Bulk modulus and volume per atom across a set of crystals of space group I-4m2 that contain oxygen

Using UPET at the PET-OMAD-S level, we computed the bulk modulus and volume per atom of 18 crystals of space group I-4m2 that contain oxygen. The table collects these results. Unlike the other values, the mean atomic mass needs no calculation beyond the formula.

```
crystal,bulk modulus (GPa),volume per atom (Å³),mean atomic mass (u)
YScP2O8,146.73,11.21,26.98
LuScP2O8,155.34,11.00,34.16
Y2AsPO8,134.96,12.57,34.31
Y2VAsO8,133.11,13.17,35.97
LuYP2O8,136.67,11.79,37.82
ZrHfSi2O8,217.53,10.81,37.82
ZrGeO4,177.70,12.41,37.98
LaYV2O8,113.67,14.23,38.14
MoGeO4,157.63,11.76,38.76
LuYV2O8,123.57,13.03,41.15
LaLuV2O8,98.25,14.21,45.31
Lu2VPO8,132.42,12.21,46.65
La3Si2N3O4,143.86,11.85,48.24
Zn2CdO3,128.65,13.10,48.53
Lu2VAsO8,109.14,12.97,50.32
BaSrCu4O4,75.18,15.27,54.31
La3Ge2N3O4,202.39,12.59,55.67
NbWO4,209.91,11.25,56.79
```

Of the crystals in the table, ZrHfSi2O8 has the highest bulk modulus, 217.53 GPa, and BaSrCu4O4 has the lowest, 75.18 GPa. Compare the bulk modulus with the volume per atom: where the first is higher, the second is usually smaller.

Compare La3Ge2N3O4 with LuYP2O8. Although La3Ge2N3O4 has the higher bulk modulus of the two (202.39 GPa against 136.67 GPa), its volume per atom of 12.59 Å³ is larger than the 11.79 Å³ of LuYP2O8. Compare also Y2VAsO8 with Lu2VAsO8. With 133.11 GPa against 109.14 GPa, Y2VAsO8 has the higher bulk modulus, while its volume per atom is larger: 13.17 Å³ for Y2VAsO8 and 12.97 Å³ for Lu2VAsO8.